# Minimum optical phonon frequency and lattice parameter c of crystals of space group R-3m that contain oxygen

For 7 crystals of space group R-3m that contain oxygen, minimum optical phonon frequency and lattice parameter c were calculated with PET-MAD-S 1.6+D3(BJ) using UPET and are tabulated below.

```json
[
  {"crystal": "KCoO2", "min. optical phonon at Γ (cm⁻¹)": 141.9, "c (Å)": 17.44},
  {"crystal": "RbLuO2", "min. optical phonon at Γ (cm⁻¹)": 73.0, "c (Å)": 19.33},
  {"crystal": "CoAgO2", "min. optical phonon at Γ (cm⁻¹)": -27.2, "c (Å)": 17.54},
  {"crystal": "LuTlO2", "min. optical phonon at Γ (cm⁻¹)": 20.1, "c (Å)": 19.48},
  {"crystal": "NaCoO2", "min. optical phonon at Γ (cm⁻¹)": 209.9, "c (Å)": 15.44},
  {"crystal": "LiCoO2", "min. optical phonon at Γ (cm⁻¹)": 246.4, "c (Å)": 13.94},
  {"crystal": "NaScO2", "min. optical phonon at Γ (cm⁻¹)": 183.1, "c (Å)": 15.97}
]
```

The minimum optical phonon frequency is highest for LiCoO2 (246.4 cm⁻¹) and lowest for CoAgO2 (−27.2 cm⁻¹). As the lattice parameter c rises, the minimum optical phonon frequency mostly falls. RbLuO2 is an exception: its lattice parameter c is larger than that of CoAgO2 (19.33 Å against 17.54 Å), yet its minimum optical phonon frequency is higher (73.0 cm⁻¹ against −27.2 cm⁻¹). For KCoO2 the lattice parameter c is 17.44 Å and the minimum optical phonon frequency 141.9 cm⁻¹, for CoAgO2 they are 17.54 Å and −27.2 cm⁻¹. Similar lattice parameter c, clearly different minimum optical phonon frequency. In the table, a negative value stands for an imaginary frequency. Such a frequency shows that the structure is unstable in the given form.